The table lists 6 crystals that contain sulfur with their mean nearest-neighbour distance, band gap, maximum zone-centre phonon frequency without LO shift and minimum optical phonon frequency, calculated with r2SCAN in VASP 6.6.1.

```
crystal              mean nearest-neighbour distance (Å)  band gap (eV)  max. phonon at Γ, no LO shift (cm⁻¹)  min. optical phonon at Γ (cm⁻¹)
Mg3Be2Se4S (I-4m2)                                  2.39            3.4                                   527                             49.3
Na2S (antifluorite)                                 2.81            3.1                                   228                            224.5
VS (NiAs type)                                      2.38            0.0                                   399                            190.4
WS3 (P6/mmm)                                        2.34            0.0                                   461                           -137.3
Cd3SeS2 (P3m1)                                      2.56            1.2                                   292                             32.7
YTlS2 (R-3m)                                        2.88            1.8                                   271                             47.2
```

The mean nearest-neighbour distance ranges from 2.34 Å for WS3 to 2.88 Å for YTlS2. A larger mean nearest-neighbour distance tends to go with a lower maximum zone-centre phonon frequency without LO shift in this table. The tendency does not hold for Mg3Be2Se4S and VS. Although Mg3Be2Se4S has the larger mean nearest-neighbour distance, 2.39 Å compared with 2.38 Å, its maximum zone-centre phonon frequency without LO shift of 527 cm⁻¹ is higher than the 399 cm⁻¹ of VS. Mg3Be2Se4S and VS have nearly the same mean nearest-neighbour distance, 2.39 Å and 2.38 Å, but clearly different maximum zone-centre phonon frequencies without LO shift, 527 cm⁻¹ and 399 cm⁻¹. The phonon table lists imaginary frequencies as negative values. Where such values appear, the structure cannot be stable in the form used for the calculation.